### Table of calculated work function and density of states near the Fermi level: films with (0001) faces

The table collects the calculated work function and density of states near the Fermi level of 9 films with (0001) faces, obtained with LDA as implemented in SIESTA 5.4.2. The calculations were carried out on structures that had already been relaxed with PBE.

\begin{tabular}{lrrrr}
\hline
crystal & crystal structure & film & work function (eV) & DOS within 0.2 eV of the Fermi level (states/eV per atom) \\
\hline
TaSi2(0001) & P6\_222 & 13.2 Å & 4.33 & 0.654 \\
Li3Al2(0001) & R-3m & 14.1 Å & 4.02 & 0.472 \\
Cu2Ir(0001) & – & 13 Å, Ir at the surface & 6.07 & 0.777 \\
Ru(0001) & hcp & 4.3 Å & 5.10 & 1.369 \\
Co(0001) & hcp & 14.1 Å & 5.01 & 0.949 \\
Fe3Ni2(0001) & R-3m & 8.2 Å & 3.65 & 1.445 \\
WPb2(0001) & P6\_222 & 7.6 Å & 4.30 & 1.327 \\
Cu2Rh(0001) & – & 13 Å, Rh at the surface & 5.78 & 0.962 \\
Ti2O3(0001) & R-3c & 7.0 Å & 2.76 & 1.238 \\
\hline
\end{tabular}

No clear relation between density of states near the Fermi level and work function is apparent in this table. Values of the work function range from 2.76 eV for Ti2O3(0001) to 6.07 eV for Cu2Ir(0001).